A look at volume per atom and density in crystals that contain molybdenum

For 9 crystals that contain molybdenum, the volume per atom and density shown below come from calculations with PBE, run in VASP. The mean atomic mass is not a result of the calculations. It follows directly from the chemical formula.

| crystal | volume per atom (Å³) | mean atomic mass (u) | density (g/cm³) |
|---|---|---|---|
| MoH6 (Fm-3m) | 5.2 | 15 | 4.6 |
| MoH3 (P6_322) | 6.9 | 25 | 6.0 |
| MoH3 (P6_3/m) | 6.8 | 25 | 6.1 |
| MoH3 (Fm-3m) | 5.8 | 25 | 7.1 |
| MoSi4 (Fmmm) | 16.2 | 42 | 4.3 |
| Co2Mo (P6/mmm) | 12.2 | 71 | 9.7 |
| Mo3Si (Fm-3m) | 14.9 | 79 | 8.8 |
| MoGe (Fd-3m) | 16.1 | 84 | 8.7 |
| Mo5Si (P4/mmm) | 15.3 | 85 | 9.2 |

As a rule, volume per atom and mean atomic mass rise together in this table. The tendency has exceptions, among them MoSi4 and Mo3Si. Although the volume per atom of MoSi4 is larger, at 16.2 Å³ against 14.9 Å³, its mean atomic mass is lower: 42 u against 79 u.